Below are 12 crystals of space group P-3m1. Their mean nearest-neighbour distance and effective electron mass were calculated using PBE+D3(BJ) as implemented in CP2K.

| crystal | mean nearest-neighbour distance (Å) | electron mass (mₑ) |
|---|---|---|
| La2O3 | 2.44 | 0.95 |
| RbAgCl2 | 2.93 | 0.36 |
| Cs5RbI6 | 3.82 | 0.35 |
| RbAgBr2 | 3.05 | 0.29 |
| As2O3 | 2.17 | 0.29 |
| BaNa2S2 | 2.89 | 0.28 |
| Bi2O3 | 2.42 | 0.25 |
| RbAgI2 | 3.23 | 0.24 |
| Ca2PF | 2.78 | 0.22 |
| Sb2O3 | 2.31 | 0.22 |
| Ga2TeSe | 2.52 | 0.09 |
| CaMg2Bi2 | 3.00 | 0.04 |

The mean nearest-neighbour distance ranges from 2.17 Å for As2O3 to 3.82 Å for Cs5RbI6. We see no obvious link between mean nearest-neighbour distance and effective electron mass in this set. The mean nearest-neighbour distance hardly separates La2O3 (2.44 Å) from Bi2O3 (2.42 Å), yet their effective electron masses are 0.95 mₑ and 0.25 mₑ. The mean nearest-neighbour distance increases step by step along RbAgCl2 2.93 Å, RbAgBr2 3.05 Å, RbAgI2 3.23 Å, in which only one element changes down its group.